Calculated maximum atomic spin moment and density of crystals of two elements

Calculations with PBEsol in VASP gave the maximum atomic spin moment and density of the 10 crystals of two elements in this table.

| crystal | structure | max. spin moment of an atom (μB) | density (g/cm³) |
|---|---|---|---|
| GdRh2 | cubic Laves | 6.809 | 11.61 |
| GdFe5 | P6/mmm | 6.688 | 8.92 |
| FeO | I4/mmm | 3.460 | 6.17 |
| NdPt5 | P6/mmm | 2.989 | 17.24 |
| Fe3Pt5 | Pm | 2.957 | 17.01 |
| Fe5Si3 | P6_3/mcm | 1.684 | 6.89 |
| AlCo4 | R-3m | 1.623 | 7.96 |
| VAg3 | P4/mmm | 1.553 | 9.77 |
| CoRu | Cm | 0.651 | 11.31 |
| Mn2C | I4/mcm | 0.298 | 8.14 |

Here the density does not follow the maximum atomic spin moment in any clear pattern. Of these, NdPt5 has the highest density (17.24 g/cm³) and FeO the lowest density (6.17 g/cm³).